# Table of calculated volume per atom, Young's modulus and bulk modulus for crystals that contain rubidium

Listed below are the volume per atom, Young's modulus and bulk modulus of 15 crystals that contain rubidium, as calculated with SevenNet-0 using SevenNet.

```
crystal              structure  volume per atom (Å³)  Young's modulus (GPa)  bulk modulus (GPa)
Rb2Ba3Sr3                  R3m                 63.51                     15                  17
CsRb3H2Br2              I4/mmm                 41.59                     35                  23
Rb2IBr                  P4/mmm                 40.95                     14                  13
Rb2SrSnBr6              P2_1/c                 39.37                     16                  15
CsRbPdIBr5                Imm2                 36.92                      7                   9
Rb4AsF                    R-3m                 34.35                     14                  18
Rb4BrClF2                 P4/m                 30.64                     13                  14
RbKSn2O3                  R-3m                 23.39                     31                  19
Rb2Al2SO3                 R-3m                 20.44                     74                  63
RbHgF3        cubic perovskite                 19.88                     39                  45
CsRbBi2F8                 P2/m                 19.60                     47                  40
Rb2Al2BiSbO7              P3m1                 19.25                     43                  39
RbNa3F4                  Pm-3m                 16.42                     52                  37
RbTa2O5                   Cmmm                 13.15                    217                 164
RbMnH3        cubic perovskite                 12.69                     68                  37
```

The Young's moduli and volumes per atom in the table are broadly anticorrelated: crystals with a higher Young's modulus mostly show a smaller volume per atom. One deviation from the trend is found when CsRb3H2Br2 is compared with Rb4BrClF2: with a higher Young's modulus (35 GPa against 13 GPa), CsRb3H2Br2 nevertheless has a volume per atom that is larger (41.59 Å³ against 30.64 Å³). Among the crystals in the table, 5 contain bromine. Their mean volume per atom is 37.89 Å³, while that of the others is 24.27 Å³. The volume per atom is largest for Rb2Ba3Sr3 (63.51 Å³) and smallest for RbMnH3 (12.69 Å³).